### Elastic constant C11, elastic constant C12 and shear modulus of crystals that contain manganese

The values in the following table are the elastic constant C11, elastic constant C12 and shear modulus of 13 crystals that contain manganese. I obtained them from SevenNet-l3i5 calculations carried out in SevenNet 0.13.0. Some of these crystals exist only on paper, and calculations like these do not show whether all of them can be made.

| crystal | structure | C11 (GPa) | C12 (GPa) | shear modulus (GPa) |
|---|---|---|---|---|
| MnAlCoNi | P4mm | 227.1 | 206.6 | 50.20 |
| MnCoRu2Ge2 | P3m1 | 277.0 | 202.7 | 35.88 |
| MnCoPd3Pt3 | P-4m2 | 263.3 | 164.6 | 75.01 |
| MnAlNi | P6_3/mmc | 302.6 | 153.3 | 60.73 |
| MnNi | CsCl type | 206.5 | 148.0 | 63.99 |
| MnFe2Ni9 | P4/mmm | 228.5 | 142.9 | 75.95 |
| Mn2GeO4 | spinel | 212.4 | 132.6 | 52.10 |
| MnSbO3 | P6_3/mmc | 177.7 | 122.7 | 43.04 |
| Mn2CdNi4Si | R-3m | 214.9 | 108.5 | 35.17 |
| LaYMn2O6 | P-3m1 | 198.2 | 103.6 | 56.26 |
| TaMnFe4 | P-6m2 | 249.4 | 90.8 | 75.83 |
| CaLi2Mn3O8 | R-3m | 202.6 | 81.5 | 42.13 |
| Mn2Cu2BiAs | P4mm | 93.0 | 38.6 | 25.10 |

I see a general tendency for the elastic constant C11 to be higher in crystals whose elastic constant C12 is higher. The tendency does not hold for MnNi and TaMnFe4: with 148.0 GPa the elastic constant C12 of MnNi is higher than the 90.8 GPa of TaMnFe4, while the elastic constant C11 of MnNi, 206.5 GPa, is lower than that of TaMnFe4, 249.4 GPa. I find the highest elastic constant C12 for MnAlCoNi and the lowest for Mn2Cu2BiAs, at 206.6 GPa and 38.6 GPa respectively.